### Net spin moments per atom of crystals of space group Cmcm

Using FLEUR with PBEsol, net spin moments per atom were calculated for 6 crystals of space group Cmcm. The table gives the results. All calculations start from structures relaxed with PBE. The mean atomic mass is not a calculated result. It follows directly from the formula.

\begin{tabular}{lrr}
\hline
crystal & net moment per atom (μB) & mean atomic mass (u) \\
\hline
NdGa & 1.869 & 106.98 \\
FeNi2 & 1.332 & 57.74 \\
MgTiCl3 & 0.590 & 35.70 \\
Fe2NiB3 & 0.222 & 33.80 \\
FeB & 0.676 & 33.33 \\
MgV2O4 & 0.464 & 27.17 \\
\hline
\end{tabular}

Between Fe2NiB3 (0.222 μB) and NdGa (1.869 μB) lies the whole spread of net spin moment per atom in this table. Sorting by net spin moment per atom puts the crystals roughly, but not strictly, in order of rising mean atomic mass. FeB and MgTiCl3 go against this: FeB has the larger net spin moment per atom (0.676 μB against 0.590 μB), yet its mean atomic mass is lower, 33.33 u against 35.70 u.